Using CP2K, LDA calculations were carried out for 20 crystals that contain tin. The table holds their calculated density and mean nearest-neighbour distance. Mean atomic masses were taken from the chemical formulas, not from the calculations. With LDA, calculated volumes typically fall below measured values by a small margin, so the densities came out slightly too high.

| crystal | density (g/cm³) | mean nearest-neighbour distance (Å) | mean atomic mass (u) |
|---|---|---|---|
| Sn3Bi2 (Pn-3m) | 7.1 | 3.09 | 154.8 |
| SnPb3Se4 (Cmmm) | 8.2 | 2.97 | 132.0 |
| Cs2SnI6 (Fm-3m) | 5.2 | 3.12 | 127.3 |
| CdCu2SnTe4 (Aem2) | 6.2 | 2.59 | 108.6 |
| Zn3SnTe4 (P4/mmm) | 7.0 | 2.80 | 103.2 |
| Ga3Sn5 (R-3m) | 7.2 | 3.19 | 100.3 |
| PbSnS2 (Pmm2) | 6.8 | 2.81 | 97.5 |
| Zn2Sn2Sb3P (C2) | 5.7 | 2.49 | 95.6 |
| Ge11Sn5 (Pm) | 5.7 | 2.48 | 87.0 |
| Cu3Sn (P6_3/mmc) | 9.5 | 2.58 | 77.3 |
| TiSn2Se4S2 (P3m1) | 5.5 | 2.59 | 73.9 |
| SiSn (C222) | 5.9 | 2.65 | 73.4 |
| TiMoSnC (Pmm2) | 6.7 | 2.18 | 68.6 |
| Ge2Sn3C3 (Cmm2) | 6.3 | 1.97 | 67.2 |
| Si3GeSn2 (Cm) | 4.6 | 2.42 | 65.7 |
| Mg2SnPbS4 (Cmmm) | 5.0 | 2.74 | 62.8 |
| Si5Ge2Sn (Cm) | 3.9 | 2.37 | 50.5 |
| SnO2 (P4_2/nmc) | 7.5 | 2.00 | 50.2 |
| Si5Sn (P-3m1) | 3.3 | 2.37 | 43.2 |
| AlCuSnO4 (Imma) | 6.0 | 1.95 | 39.0 |

Crystals with a higher mean atomic mass mostly had a larger mean nearest-neighbour distance as well. Ge11Sn5 (mean atomic mass 87.0 u, mean nearest-neighbour distance 2.48 Å) and Mg2SnPbS4 (mean atomic mass 62.8 u, mean nearest-neighbour distance 2.74 Å) did not fit: the crystal with the higher mean atomic mass had the smaller mean nearest-neighbour distance. Zn2Sn2Sb3P and SiSn formed a further exception. Zn2Sn2Sb3P had the higher mean atomic mass (95.6 u against 73.4 u), yet its mean nearest-neighbour distance was smaller (2.49 Å against 2.65 Å).